Crystals of space group P1: formation energy, volume per atom and maximum atomic spin moment

We calculated the formation energy, volume per atom and maximum atomic spin moment of 8 crystals of space group P1 with PBE+U. The calculations used VASP. The table gives the results. The mean atomic mass follows directly from the composition. It is not computed. The results do not establish that all these crystals can be prepared. A number of them are known only in theory.

```
crystal       mean atomic mass (u)  formation energy (eV/atom)  volume per atom (Å³)  max. spin moment of an atom (μB)
Ba3NbV2O9                    50.05                      −3.055                  14.0                              1.82
Ba3Sr3Cr5O15                 45.19                      −2.673                  14.7                              2.92
Sr2La2V4O11                  43.83                      −3.012                  13.2                              1.82
V8TlO13                      37.27                      −2.380                  11.8                              1.88
Mn6CoSbO12                   35.12                      −1.829                  10.8                              4.01
Na2CrGe3O9                   30.66                      −2.079                  13.1                              2.16
SrCr2P2O8                    29.35                      −2.709                  13.6                              3.75
Mg8CoNiO10                   23.60                      −2.629                  12.2                              2.70
```

A trend links the two properties. When the formation energy is higher, the volume per atom is usually smaller. Compare Ba3Sr3Cr5O15 with Sr2La2V4O11. The formation energy of Ba3Sr3Cr5O15 is higher, at −2.673 eV/atom against −3.012 eV/atom. But its volume per atom is larger, at 14.7 Å³ against 13.2 Å³.

The mean formation energy is −2.816 eV/atom among the 3 crystals that contain vanadium and −2.384 eV/atom among the remaining ones. The formation energy ranges from −3.055 eV/atom for Ba3NbV2O9 to −1.829 eV/atom for Mn6CoSbO12.